In this table, 15 point defects in crystals that contain bismuth appear with their outward shift of the neighbours and maximum shift of a host atom. None of the numbers were measured. All were calculated with r2SCAN in VASP.

| crystal | crystal structure | defect | mean outward shift of neighbours (Å) | max. shift of a host atom (Å) |
|---|---|---|---|---|
| Bi13O20 | I23 | Bi vacancy (4-fold site), cell of 32 atoms | 0.80 | 0.80 |
| Al2In2BiP3 | Pm | Bi-on-In antisite (next to 1 Bi and 3 P), cell of 32 atoms | 0.19 | 0.25 |
| SrBiS2F | – | F vacancy, sheet, cell of 19 atoms | 0.19 | 0.41 |
| BiAs | R3m | Bi-on-As antisite, cell of 32 atoms | 0.17 | 0.17 |
| CsBi2 | cubic Laves | Bi vacancy, cell of 23 atoms | 0.12 | 0.17 |
| KBi2 | cubic Laves | K-on-Bi antisite, cell of 24 atoms | 0.06 | 0.11 |
| SnBiSbS4 | – | Bi-on-Sb antisite, sheet, cell of 28 atoms | 0.04 | 0.25 |
| KMgBi | P4/nmm | Mg vacancy, cell of 23 atoms | -0.01 | 0.12 |
| Al4Bi2O9 | Pbam | O vacancy (site 3 of 4), cell of 29 atoms | -0.04 | 0.42 |
| CdBiS2Br | C2/m | S vacancy (4-fold site), cell of 29 atoms | -0.09 | 0.34 |
| SrMg2Bi2 | P-3m1 | Mg-on-Sr antisite, cell of 30 atoms | -0.13 | 0.13 |
| Bi2TeO2 | I4/mmm | Te-on-Bi antisite, cell of 25 atoms | -0.13 | 0.17 |
| Al4Bi2SbP | P3m1 | P vacancy, cell of 31 atoms | -0.24 | 0.97 |
| B3BiO6 | C2 | O vacancy (site 3 of 3), cell of 29 atoms | -0.31 | 0.43 |
| BiSb7 | R3m | Sb vacancy (site 1 of 3), cell of 31 atoms | -0.34 | 0.58 |

At the top end of the outward shift of the neighbours range stands the Bi vacancy in Bi13O20 with 0.80 Å. The bottom end is the Sb vacancy in BiSb7 with -0.34 Å. No clear connection between maximum shift of a host atom and outward shift of the neighbours can be seen in these data. A mean outward shift of the neighbours of -0.18 Å is found for the 3 crystals that contain antimony, and one of 0.07 Å for all others.